Listed here are 10 crystals of three elements together with their minimum optical phonon frequency and longitudinal speed of sound, as calculated in MACE at the MACE-MPA-0 level.

```
crystal               min. optical phonon at Γ (cm⁻¹)  longitudinal speed of sound (km/s)
InPO4 (Cmmm)                                   -36.41                               7.643
Mg4ZnSe5 (I4/m)                                -28.11                               5.095
Hg7Se5S2 (R3m)                                  14.00                               2.823
NbGe2Sn (P-4m2)                                 20.71                               3.439
WSi3O8 (C2)                                     23.78                               3.232
YTlGe (Cmcm)                                    31.39                               3.119
Lu2Si2O7 (Fd-3m)                                33.11                               6.967
NiRuGe2 (P2_1)                                  98.54                               4.903
CrWP4 (Cm)                                     125.04                               6.354
VNiSi (half-Heusler)                           195.19                               6.693
```

The longitudinal speed of sound and the minimum optical phonon frequency do not appear to be related in any consistent way here. The minimum optical phonon frequency ranges from -36.41 cm⁻¹ for InPO4 to 195.19 cm⁻¹ for VNiSi. In this table of phonon frequencies, negative entries represent imaginary frequencies and point to an instability of the structure in its present form.